**Worked example: volume per atom and band gap of crystals of space group C2/m**

Here we look at 16 crystals of space group C2/m. Their volume per atom and band gap were calculated with r2SCAN+D3(BJ)-ATM, using the unnamed code, and are collected in the table.

| crystal | volume per atom (Å³) | band gap (eV) |
|---|---|---|
| Na2LiRh3O6 | 10.2 | 1.752 |
| H4SeC9N2 | 10.6 | 0.000 |
| TeH4C9N2 | 11.0 | 0.000 |
| Al2O3 | 9.3 | 5.609 |
| SrCa4O5 | 14.3 | 4.079 |
| VWS4 | 17.7 | 0.000 |
| Ca2Ge3O8 | 11.6 | 3.944 |
| WSeS | 19.6 | 1.168 |
| Sr4TiSnO8 | 14.1 | 3.685 |
| TaAlO4 | 11.7 | 4.678 |
| Sc4InN5 | 11.5 | 1.104 |
| Zr3Se4S2 | 25.0 | 0.806 |
| Ba2TaBiO6 | 15.7 | 2.818 |
| Ti3Br2Cl4F6 | 23.3 | 1.179 |
| NbCl4 | 24.8 | 1.252 |
| H4C9SN2 | 10.7 | 0.718 |

Of the crystals in the table, Zr3Se4S2 has the largest volume per atom, 25.0 Å³, and Al2O3 the smallest, 9.3 Å³. For this set, the band gap and the volume per atom appear to be unrelated. The 4 crystals that contain nitrogen have a mean volume per atom of 10.9 Å³. The others have a mean of 16.4 Å³.